Here we look at 11 crystals that contain boron. The table shows their cohesive energies. We calculated these values with RPA@HF, using VASP. The structures used here were not relaxed with the same method. They were relaxed beforehand with HSE06. The column with the mean atomic mass needs no calculation. You can get it from the formula alone.

| crystal | mean atomic mass (u) | cohesive energy (eV/atom) |
|---|---|---|
| LiBS2 (I-42d) | 20.47 | 4.070 |
| BP (wurtzite) | 20.89 | 4.914 |
| BAs (wurtzite) | 42.87 | 4.255 |
| B4AsP3 (Cm) | 26.39 | 4.734 |
| B2AsP (Cm) | 31.88 | 4.565 |
| LiAgB2S4 (I-4) | 33.08 | 3.879 |
| LiAgB2O4 (I-4) | 25.05 | 5.091 |
| AgBS2 (I-42d) | 45.70 | 3.702 |
| AlB2SbAs2 (P3m1) | 53.37 | 3.652 |
| AlB2SbP2 (P3m1) | 38.72 | 3.959 |
| LiAgB2Se4 (I-4) | 56.54 | 3.441 |

The cohesive energy is highest for LiAgB2O4. Its value is 5.091 eV/atom. The cohesive energy is lowest for LiAgB2Se4. Its value is 3.441 eV/atom. The mean atomic mass and the cohesive energy tend to move in opposite directions. Where the mean atomic mass is higher, the cohesive energy is usually lower. A few crystals may not follow this. Take B4AsP3 and LiBS2 as a counterexample. Their mean atomic mass values are 26.39 u and 20.47 u. Their cohesive energy values are 4.734 eV/atom and 4.070 eV/atom. So B4AsP3 has the higher mean atomic mass, but its cohesive energy is higher. Consider LiAgB2O4 5.091 eV/atom, LiAgB2S4 3.879 eV/atom, LiAgB2Se4 3.441 eV/atom. From one crystal to the next, one element is replaced by the next heavier one in its group. Each time, the cohesive energy decreases. Take the 4 crystals that contain phosphorus. Their cohesive energy averages 4.543 eV/atom. The other crystals average 4.013 eV/atom.